**Density of states near the Fermi level and surface energy for films that contain nickel**

Here are density of states near the Fermi level and surface energy for 12 films that contain nickel. The calculations used PBEsol and were carried out in VASP 6.6.1.

<table>
<tr><th>crystal</th><th>crystal structure</th><th>film</th><th>DOS within 0.2 eV of the Fermi level (states/eV per atom)</th><th>surface energy (J/m²)</th></tr>
<tr><td>MgNiTe4(001)</td><td>P2_1/c</td><td>13.4 Å</td><td>0.5</td><td>0.285</td></tr>
<tr><td>LiNiSeS(11-20)</td><td>P3m1</td><td>3.5 Å</td><td>0.6</td><td>0.461</td></tr>
<tr><td>NiTe(10-10)</td><td>NiAs type</td><td>6.9 Å</td><td>0.5</td><td>0.542</td></tr>
<tr><td>NiAg(110)</td><td>CsCl type</td><td>8.5 Å</td><td>1.4</td><td>1.438</td></tr>
<tr><td>Ni3Ge2(11-20)</td><td>P-6m2</td><td>3.9 Å</td><td>0.9</td><td>1.445</td></tr>
<tr><td>NiPdSi2(100)</td><td>Pmn2_1</td><td>8.5 Å</td><td>0.4</td><td>1.815</td></tr>
<tr><td>TiAl2Ni3(11-20)</td><td>P-3m1</td><td>4.1 Å</td><td>0.7</td><td>1.945</td></tr>
<tr><td>TaNiSi(110)</td><td>half-Heusler</td><td>6.0 Å</td><td>0.6</td><td>2.192</td></tr>
<tr><td>HfAlNi(10-10)</td><td>P-62m</td><td>11.8 Å</td><td>0.6</td><td>2.432</td></tr>
<tr><td>CoNiB2(001)</td><td>P2_1/m</td><td>10.7 Å</td><td>0.5</td><td>2.592</td></tr>
<tr><td>MnNi3(311)</td><td>Cu3Au type</td><td>4.2 Å</td><td>1.2</td><td>2.720</td></tr>
<tr><td>NiB(001)</td><td>Cmcm</td><td>5.9 Å</td><td>0.3</td><td>2.825</td></tr>
</table>

The density of states near the Fermi level ranges from 0.3 states/eV per atom for NiB(001) to 1.4 states/eV per atom for NiAg(110). In this table, density of states near the Fermi level and surface energy show no clear relation.